**Crystals of space group C2/m and their densities of states near the Fermi level**

For 15 crystals of space group C2/m, the table gives the densities of states near the Fermi level. The calculations used PBEsol as implemented in CP2K. The structures used here had been relaxed with r2SCAN. Unlike the other columns, the mean atomic mass comes from the formula, not from the calculations.

```
crystal    DOS within 0.2 eV of the Fermi level (states/eV per atom)  mean atomic mass (u)
NbAsP                                                           0.13                  66.3
TaNbC2                                                          0.35                  74.5
Ti2W5                                                           0.81                 145.0
Ag2Pt3                                                          0.85                 160.2
Ta3NbC4                                                         0.33                  85.5
HfTiC2                                                          0.15                  62.6
Ag2Pd3Sn                                                        0.32                 109.0
Mg4Ni3                                                          0.65                  39.0
Sr2HfRuO6                                                       0.27                  55.1
Hf2Ta3                                                          1.22                 180.0
Ta6Nb                                                           1.35                 168.4
NaNiO2                                                          0.18                  28.4
TiAl6W                                                          0.23                  49.2
NbRu4Mo                                                         1.21                  98.9
Ti2WMoC4                                                        0.33                  52.9
```

The density of states near the Fermi level is highest for Ta6Nb and lowest for NbAsP. The mean atomic mass and the density of states near the Fermi level tend to rise together. For NbAsP and Mg4Ni3 the order is not as expected. NbAsP has a higher mean atomic mass (66.3 u against 39.0 u) and a lower density of states near the Fermi level (0.13 states/eV per atom against 0.65 states/eV per atom).